This table holds minimum direct gaps for 10 crystals that contain sulfur. The values come from LDA calculations in SIESTA 5.4.2. Geometries were relaxed with r2SCAN in a preceding step. The column for mean atomic mass is derived from the formula alone.

```json
[
  {"crystal": "SnS2 (Fd-3m)", "minimum direct gap (eV)": 1.122, "mean atomic mass (u)": 60.9},
  {"crystal": "Mg2SeS (P4/mmm)", "minimum direct gap (eV)": 2.133, "mean atomic mass (u)": 39.9},
  {"crystal": "Zn2Hg2SeS3 (P3m1)", "minimum direct gap (eV)": 0.175, "mean atomic mass (u)": 88.4},
  {"crystal": "ZnCdSeS (Pmc2_1)", "minimum direct gap (eV)": 0.945, "mean atomic mass (u)": 72.2},
  {"crystal": "ZnS (wurtzite)", "minimum direct gap (eV)": 2.278, "mean atomic mass (u)": 48.7},
  {"crystal": "Zn2CdHg3Se3S3 (P31m)", "minimum direct gap (eV)": 0.149, "mean atomic mass (u)": 98.2},
  {"crystal": "ZrS2 (Fd-3m)", "minimum direct gap (eV)": 0.315, "mean atomic mass (u)": 51.8},
  {"crystal": "Cu2S (P4_32_12)", "minimum direct gap (eV)": 0.970, "mean atomic mass (u)": 53.1},
  {"crystal": "ZrS2 (Pca2_1)", "minimum direct gap (eV)": 1.035, "mean atomic mass (u)": 51.8},
  {"crystal": "Pb4TeSeS2 (C2/m)", "minimum direct gap (eV)": 0.488, "mean atomic mass (u)": 137.4}
]
```

The largest minimum direct gap belongs to ZnS, the smallest to Zn2CdHg3Se3S3. Where the minimum direct gap is larger, the mean atomic mass is mostly lower. SnS2 runs against this: its minimum direct gap is larger than that of ZrS2 (Fd-3m) (1.122 eV against 0.315 eV), but its mean atomic mass is higher (60.9 u against 51.8 u).